The calculations cover 13 point defects in crystals that contain silicon. They were run with PET-OMAD-S in UPET. The table collects the resulting defect formation energy and maximum shift of a host atom.

```
crystal	crystal structure	defect	defect formation energy (eV)	max. shift of a host atom (Å)
SiC	R3m	Si vacancy (site 3 of 5), cell of 39 atoms	7.05	0.23
MoSiC2	P3m1	Si vacancy (site 1 of 2), cell of 31 atoms	5.88	0.23
TiSiC2	P3m1	C-on-Si antisite (site 1 of 2), cell of 32 atoms	4.41	0.24
Ti3Al3Si2C4	P3m1	Al vacancy (site 2 of 3), cell of 47 atoms	4.14	0.15
HfTiSi4	Amm2	Si-on-Hf antisite, cell of 30 atoms	3.76	0.17
Si4GeC3	Pmm2	Cu interstitial, cell of 33 atoms	3.41	0.56
Si7Ge	Amm2	Si vacancy (site 1 of 5), cell of 31 atoms	2.87	2.01
SiGe7	Pmm2	Ge vacancy (site 1 of 5), +3% biaxial strain in the (100) plane, cell of 31 atoms	2.64	0.48
TaSi2	Fddd	B interstitial, cell of 37 atoms	2.37	0.32
TiNiSi4	R-3m	Ti-on-Si antisite (7-fold site), cell of 24 atoms	1.51	0.36
Pd4SiGe	P-6	Ge-on-Si antisite (site 2 of 2), cell of 36 atoms	0.73	0.05
SiGeSe2S2	C2	S-on-Se antisite, cell of 30 atoms	-0.27	0.08
Si4Ge2SnC3	P3m1	C-on-Ge antisite (site 1 of 2), cell of 30 atoms	-0.77	0.38
```

In this table, knowing the maximum shift of a host atom of a crystal tells us little about its defect formation energy. The Si vacancy in SiC has the highest defect formation energy here, 7.05 eV. The C-on-Ge antisite in Si4Ge2SnC3 has the lowest, -0.77 eV.